## Crystals of space group P-3m1, calculated volume per atom, elastic constant C33, shear modulus and elastic constant C12

Unnamed-code calculations with PBEsol gave the volume per atom, elastic constant C33, shear modulus and elastic constant C12 of the 9 crystals of space group P-3m1 tabulated below.

```
crystal	volume per atom (Å³)	C33 (GPa)	shear modulus (GPa)	C12 (GPa)
MgCdSe2	21.5	130.1	22	52.38
SiSn5	32.2	84.4	23	33.33
MgCdS2	18.8	164.2	28	59.53
Sr3Zr2RuO9	13.3	262.8	88	109.60
Ba3ZrSn2O9	14.2	276.5	96	91.58
Ti3SnPb2O9	12.0	320.4	96	126.29
Nb4Si2CN	13.5	324.6	104	156.89
Sc2GaN3	10.6	431.5	119	132.07
TaMo2C2N	10.4	486.5	150	208.56
```

SiSn5 has the largest volume per atom in the table (32.2 Å³), TaMo2C2N the smallest volume per atom (10.4 Å³). A higher elastic constant C33 tends to go with a smaller volume per atom. The tendency fails for Ba3ZrSn2O9 compared with Sr3Zr2RuO9: elastic constant C33 276.5 GPa against 262.8 GPa, yet volume per atom 14.2 Å³ against 13.3 Å³, so its volume per atom is larger despite its higher elastic constant C33. Crystals that contain nitrogen (3 in the table) average 11.5 Å³ in volume per atom, the remaining ones 18.7 Å³.